**The effective hole mass and density of crystals of space group R3m**

The table lists the effective hole mass and density of 13 crystals of space group R3m, all calculated with PBEsol in VASP.

| crystal | hole mass (mₑ) | density (g/cm³) |
|---|---|---|
| AlB4P4N | 0.4 | 3.00 |
| Y2ScAl2N5 | 2.2 | 4.10 |
| Si3Ge7 | 0.1 | 4.45 |
| NaSbSeO | 1.1 | 5.22 |
| Zn2Cd2TeSe2S | 0.2 | 5.41 |
| Al3Ga2As4P | 0.2 | 4.10 |
| Na2Hf3Cl8 | 1.6 | 4.93 |
| Zn3Be2Se4S | 0.3 | 4.75 |
| GaFeP2O6 | 2.3 | 3.72 |
| Zn3Cd2S5 | 0.4 | 4.52 |
| ScB4N5 | 0.7 | 3.67 |
| Al2Ga2As3P | 0.2 | 4.21 |
| Mg3Cd2Se2S3 | 0.5 | 3.69 |

The density ranges from 3.00 g/cm³ for AlB4P4N to 5.41 g/cm³ for Zn2Cd2TeSe2S. Knowing the effective hole mass of a crystal here says little about its density.